**Results for mean nearest-neighbour distance and density of crystals that contain oxygen**

Calculated values of the mean nearest-neighbour distance and density are given below for 11 crystals that contain oxygen. They were obtained with TPSS, using VASP. The mean atomic mass given in the table is not a result of the calculations but follows directly from the formula.

| crystal | mean atomic mass (u) | mean nearest-neighbour distance (Å) | density (g/cm³) |
|---|---|---|---|
| MnO (wurtzite) | 35 | 2.07 | 4.328 |
| Sc2AlGaO6 (R3) | 28 | 1.95 | 4.521 |
| Y6O (P-31m) | 78 | 2.44 | 4.797 |
| AlCo2CuO4 (C2/m) | 34 | 1.88 | 5.585 |
| HfTi3O8 (Immm) | 38 | 1.98 | 5.603 |
| Zn3CdO4 (I-42m) | 47 | 2.02 | 5.884 |
| BaSrHfTiO6 (F-43m) | 55 | 2.17 | 6.800 |
| YScTa2O8 (P2) | 52 | 1.98 | 6.978 |
| ZrAl2PbO6 (R32) | 45 | 1.98 | 7.097 |
| HfPbO3 (cubic perovskite) | 87 | 2.23 | 10.245 |
| InAu7O4 (C2/m) | 130 | 2.09 | 11.569 |

As a rule, though not without exceptions, the crystals with the higher densities are also those with the higher mean atomic masses. Comparison of ZrAl2PbO6 with Y6O shows a departure from this pattern. The density of ZrAl2PbO6 is higher (7.097 g/cm³ compared with 4.797 g/cm³), whereas its mean atomic mass is lower (45 u compared with 78 u). Since density is the mean atomic mass divided by the volume per atom, the heavier atoms of Y6O are outweighed by the space they occupy. The volume per atom is 27.2 Å³ for Y6O and 10.5 Å³ for ZrAl2PbO6, and this difference accounts for the lower density of Y6O. The values of the density extend from 4.328 g/cm³, obtained for MnO, up to 11.569 g/cm³, obtained for InAu7O4.